The minimum direct gaps in this table belong to 10 crystals that contain magnesium and result from calculations with rev-vdW-DF2 in VASP. You start from structures that were already relaxed with PBE. The column with the mean atomic mass follows from the formula and does not depend on the calculations.

```
crystal      structure  minimum direct gap (eV)  mean atomic mass (u)
Li2MgPbP2O8        P-3                      4.8                  31.1
MgH2            rutile                      4.7                   8.8
MgZnF4        I4_1/amd                      4.3                  27.6
MgGeO3             R-3                      3.8                  29.0
MgTiO3             R-3                      3.5                  24.0
MgSnO3             R-3                      2.8                  38.2
MgGeO3            C2/c                      2.5                  29.0
MgZnPbS3          Imm2                      1.7                  65.5
MgCd2SnO4         Pmm2                      1.7                  54.0
Mg2GeSe3         P-3m1                      1.2                  59.7
```

The mean atomic mass and the minimum direct gap mostly move in opposite directions: where the mean atomic mass is higher, the minimum direct gap is usually smaller. Compare Li2MgPbP2O8 and MgTiO3: the mean atomic mass is 31.1 u for Li2MgPbP2O8 and 24.0 u for MgTiO3, while the minimum direct gap is 4.8 eV and 3.5 eV. So Li2MgPbP2O8 has the higher mean atomic mass but a larger minimum direct gap. Of all entries, Li2MgPbP2O8 shows the largest minimum direct gap (4.8 eV) and Mg2GeSe3 the smallest (1.2 eV).